### Crystals of space group I-4m2: minimum direct gaps

The table below lists minimum direct gaps for 10 crystals of space group I-4m2, calculated with GLLB-SC in GPAW 26.7.0. These calculations start from structures relaxed earlier with r2SCAN. Unlike the other columns, the mean atomic mass is taken from the formula rather than calculated.

| crystal | minimum direct gap (eV) | mean atomic mass (u) |
|---|---|---|
| Zn3SeS2 | 3.0 | 56.54 |
| Y2VPO8 | 5.0 | 32.31 |
| TaAlSiGeO8 | 6.6 | 36.39 |
| Li2MgZrO4 | 6.3 | 24.18 |
| GeSnO4 | 3.9 | 42.56 |
| Si2Sn | 0.6 | 58.29 |
| Al2GaAs3 | 2.2 | 58.08 |
| MgScS2I | 4.2 | 52.06 |
| Al2GaP3 | 3.0 | 36.10 |
| Al2GaSb3 | 1.3 | 81.49 |

On the whole, the minimum direct gap falls as the mean atomic mass rises: where the mean atomic mass is higher, the minimum direct gap is mostly smaller. Compare MgScS2I and Al2GaP3: mean atomic mass 52.06 u and 36.10 u, minimum direct gap 4.2 eV and 3.0 eV. Here the crystal with the higher mean atomic mass has the larger minimum direct gap, against the trend. Comparing TaAlSiGeO8 with Y2VPO8 gives one more exception. The minimum direct gap of TaAlSiGeO8 is larger than that of Y2VPO8 (6.6 eV and 5.0 eV), even though TaAlSiGeO8 has the higher mean atomic mass (36.39 u and 32.31 u). The largest minimum direct gap in the table belongs to TaAlSiGeO8 (6.6 eV), the smallest to Si2Sn (0.6 eV).